**Mean nearest-neighbour distance and formation energy across crystals that contain carbon**

The numbers in this table are calculated, not measured: mean nearest-neighbour distance and formation energy for 12 crystals that contain carbon, from LDA runs in SIESTA. The column for mean atomic mass is just taken from the formula, no calculation involved.

```
crystal     structure  mean nearest-neighbour distance (Å)  mean atomic mass (u)  formation energy (eV/atom)
SiGe2C3          P3m1                               1.8069                    35                        0.28
Hf2Si3C5          R3m                               1.8394                    50                        0.38
Ti5SiC6          P31m                               1.9921                    28                       −0.45
TiMoCN             Cm                               2.0179                    42                       −0.88
Ta5SiC6          P31m                               2.0200                    84                       −0.29
Hf3W2C5         I-4m2                               2.0605                    96                       −0.01
TaW2CN2          Amm2                               2.1702                    98                       −0.87
ZrNb5CN5         P3m1                               2.1832                    53                       −1.64
Zr3TaC4         P-6m2                               2.1879                    63                       −0.61
Ta3Nb3C2N4       Pmm2                               2.1941                    75                       −1.33
HfSi4Ge4C         R3m                               2.2492                    59                        0.28
HfSnPbC          P3m1                               2.3987                   129                        0.35
```

The mean nearest-neighbour distance runs from 1.8069 Å for SiGe2C3 up to 2.3987 Å for HfSnPbC. Mean atomic mass and mean nearest-neighbour distance tend to go up together here: where the mean atomic mass is higher, the mean nearest-neighbour distance is mostly larger as well. Compare Hf3W2C5 with HfSi4Ge4C: mean atomic mass is 96 u and 59 u, mean nearest-neighbour distance is 2.0605 Å and 2.2492 Å. So Hf3W2C5 has the higher mean atomic mass but the smaller mean nearest-neighbour distance.